**Computed values of density and mean nearest-neighbour distance for crystals of space group Immm**

For 16 crystals of space group Immm, the density and mean nearest-neighbour distance were calculated with MACE-MPA-0, using MACE 0.3.16, and the results are collected in the following table. The column of mean atomic masses was derived from the formulas, not from the calculations. The calculations do not decide whether all the crystals can be made, and some of them have not been made at all.

| crystal | mean atomic mass (u) | density (g/cm³) | mean nearest-neighbour distance (Å) |
|---|---|---|---|
| TiVSi2 | 38.74 | 4.7 | 2.5387 |
| Co3Ni2Si10 | 38.34 | 4.9 | 2.3219 |
| CoWMo2Si8 | 54.95 | 6.9 | 2.5652 |
| W2MoN3 | 84.28 | 13.2 | 2.1431 |
| NaLiCu2O2 | 31.50 | 3.7 | 1.9544 |
| MnFeNi5Pd | 63.83 | 8.9 | 2.5666 |
| ZrV4N5 | 36.50 | 6.4 | 2.0320 |
| Ca3Zn4As4 | 61.95 | 4.9 | 2.7129 |
| Sr3Al2Sn2 | 79.18 | 4.2 | 2.9950 |
| Al2Ni | 37.55 | 4.7 | 2.5406 |
| ZrTi4N5 | 35.27 | 5.8 | 2.1283 |
| ZrHfS3O | 63.65 | 5.2 | 2.3357 |
| Sc2BiN3 | 56.82 | 7.0 | 2.2321 |
| Si3SnO8 | 27.58 | 5.0 | 1.8123 |
| Y3SbP2 | 75.07 | 5.0 | 2.8431 |
| ZrNbGe2 | 82.35 | 7.6 | 2.6963 |

Of the crystals listed, Sr3Al2Sn2 has the largest mean nearest-neighbour distance (2.9950 Å), while Si3SnO8 has the smallest mean nearest-neighbour distance (1.8123 Å). On the whole, a higher mean atomic mass is accompanied by a larger mean nearest-neighbour distance, though some exceptions occur. The trend does not hold for W2MoN3 and CoWMo2Si8: although W2MoN3 has the higher mean atomic mass of the two (84.28 u against 54.95 u), its mean nearest-neighbour distance of 2.1431 Å is smaller than the 2.5652 Å of CoWMo2Si8.